# Crystals that contain cobalt and their calculated density of states near the Fermi level, Young's modulus and elastic constant C11

The table below lists the density of states near the Fermi level, Young's modulus and elastic constant C11 of 6 crystals that contain cobalt, all calculated with PBEsol in Quantum ESPRESSO 7.5.

```
crystal,structure,DOS within 0.2 eV of the Fermi level (states/eV per atom),Young's modulus (GPa),C11 (GPa)
Al4Co2NiPt,P4/mmm,0.433,229.4,302.6
Al3CoNiRu,P4mm,0.397,277.8,291.1
V3Co,Pm-3n,0.769,307.1,444.0
MnCo2Si,Heusler,0.295,308.3,348.8
NbCo3,Cu3Au type,0.936,382.2,412.1
NbCo2Ir,P4/mmm,0.783,411.8,452.2
```

The highest density of states near the Fermi level in the table belongs to NbCo3 (0.936 states/eV per atom), the lowest to MnCo2Si (0.295 states/eV per atom). On the whole, the elastic constant C11 is higher where the density of states near the Fermi level is higher. An exception is found in Al4Co2NiPt and MnCo2Si, where the crystal with the higher density of states near the Fermi level, Al4Co2NiPt (0.433 states/eV per atom against 0.295 states/eV per atom), has the lower elastic constant C11, 302.6 GPa against 348.8 GPa.